**Work function and surface energy across films with (100) faces**

Below are calculated work function and surface energy for 7 films with (100) faces. Method: PBEsol, program: GPAW.

```
crystal,crystal structure,film,work function (eV),surface energy (J/m²)
TaW(100),C2/m,16.0 Å,4.140,3.7
Hf4CdPt(100),C2/m,22.6 Å,4.147,2.7
Mn2RuGe(100),Ama2,4.1 Å,4.698,2.2
NiSi(100),Pmmn,5.9 Å,4.971,1.8
WGeSn(100),C2/m,4.3 Å,4.476,1.3
Si2Ge2SnC(100),I-4m2,5.5 Å,4.881,0.7
PdSe2(100),Pa-3,9.3 Å,4.817,0.3
```

On the whole, work function goes down as surface energy goes up: where the surface energy is higher, the work function tends to be smaller. This does not hold for NiSi(100) and PdSe2(100), though: the surface energy of NiSi(100) is higher (1.8 J/m² compared with 0.3 J/m²), yet its work function is larger than that of PdSe2(100) (4.971 eV compared with 4.817 eV). Of all the crystals here, PdSe2(100) has the lowest surface energy, 0.3 J/m², and TaW(100) the highest, 3.7 J/m².